Calculated effective electron mass and minimum direct gap for crystals of space group C2/m

The table below lists effective electron mass and minimum direct gap for 13 crystals of space group C2/m, calculated with GLLB-SC in GPAW. Crystal structures were relaxed beforehand with rev-vdW-DF2. Mean atomic mass is taken from the formula and is not an output of the calculations.

\begin{tabular}{lrrr}
\hline
crystal & mean atomic mass (u) & electron mass (mₑ) & minimum direct gap (eV) \\
\hline
BaSn2PbF8 & 61.16 & 1.33 & 6.540 \\
GeSn3O4 & 61.59 & 0.45 & 3.224 \\
CdSn3O4 & 66.57 & 0.78 & 1.260 \\
SnPbCl4 & 77.95 & 0.85 & 4.574 \\
GeSnBi4S8 & 91.70 & 0.26 & 1.234 \\
CdSnBr4 & 91.79 & 0.65 & 3.997 \\
PtSn3Se8 & 98.58 & 0.37 & 1.266 \\
MoTeSe & 100.84 & 0.58 & 1.330 \\
SnPbBr4 & 107.59 & 0.51 & 3.821 \\
GeSnBi4Se8 & 118.50 & 0.17 & 0.705 \\
GeSnSb4Te8 & 121.37 & 0.12 & 0.348 \\
CdSnI4 & 123.12 & 0.80 & 2.897 \\
GeSnBi4Te8 & 146.29 & 0.14 & 0.810 \\
\hline
\end{tabular}

BaSn2PbF8 has the largest minimum direct gap, 6.540 eV, and GeSnSb4Te8 the smallest, 0.348 eV. Minimum direct gap generally follows effective electron mass: crystals whose effective electron mass is larger mostly have a larger minimum direct gap. Compare CdSn3O4 and GeSn3O4: CdSn3O4 has the larger effective electron mass (0.78 mₑ, 0.45 mₑ), yet its minimum direct gap of 1.260 eV is smaller than that of GeSn3O4, 3.224 eV. Mean minimum direct gap is 4.978 eV for the 3 crystals that contain lead and 1.707 eV for the rest. Down the group, minimum direct gap does not change in one direction: GeSnBi4S8 1.234 eV, GeSnBi4Se8 0.705 eV, GeSnBi4Te8 0.810 eV.